## The distance to the site's neighbours, change in volume per atom and maximum atomic spin moment of silver-doped crystals

The table below holds the distance to the site's neighbours, change in volume per atom and maximum atomic spin moment of 8 silver-doped crystals. All values were calculated with PBE in VASP.

| crystal | crystal structure | defect | mean distance to neighbours (Å) | change in volume (%) | max. spin moment of an atom (μB) |
|---|---|---|---|---|---|
| GdPtBi | half-Heusler | Ag-doped, cell of 24 atoms | 3.00 | -0.37 | 6.804 |
| MnCoSb | half-Heusler | Ag-doped, cell of 24 atoms | 2.69 | 3.85 | 3.428 |
| Cr2CuS4 | spinel | Ag-doped, cell of 28 atoms | 2.42 | 2.28 | 2.717 |
| Ti2CdNiO6 | R3 | Ag-doped, cell of 40 atoms | 2.34 | -0.28 | 1.594 |
| MgZnGe2O6 | R3 | Ag-doped, cell of 40 atoms | 2.26 | 2.26 | 0.426 |
| MgZn3O4 | P3m1 | Ag-doped, cell of 32 atoms | 2.22 | 1.93 | 0.291 |
| MgGeN2 | R-3m | Ag-doped, cell of 28 atoms | 2.31 | 2.67 | 0.239 |
| Si3GeO8 | C2 | Ag-doped, cell of 24 atoms | 1.98 | 0.63 | 0.166 |

Of the crystals listed, Ag-doped GdPtBi has the largest maximum atomic spin moment, at 6.804 μB, and Ag-doped Si3GeO8 the smallest maximum atomic spin moment, at 0.166 μB. Crystals with a larger maximum atomic spin moment tend to have a larger distance to the site's neighbours as well. The tendency does not hold for Ag-doped MgZnGe2O6 and Ag-doped MgGeN2: the maximum atomic spin moment of Ag-doped MgZnGe2O6 is larger (0.426 μB against 0.239 μB), but its distance to the site's neighbours, 2.26 Å, is smaller than that of Ag-doped MgGeN2, 2.31 Å. For the 3 crystals that contain germanium, the maximum atomic spin moment averages 0.277 μB. The remaining crystals average 2.967 μB.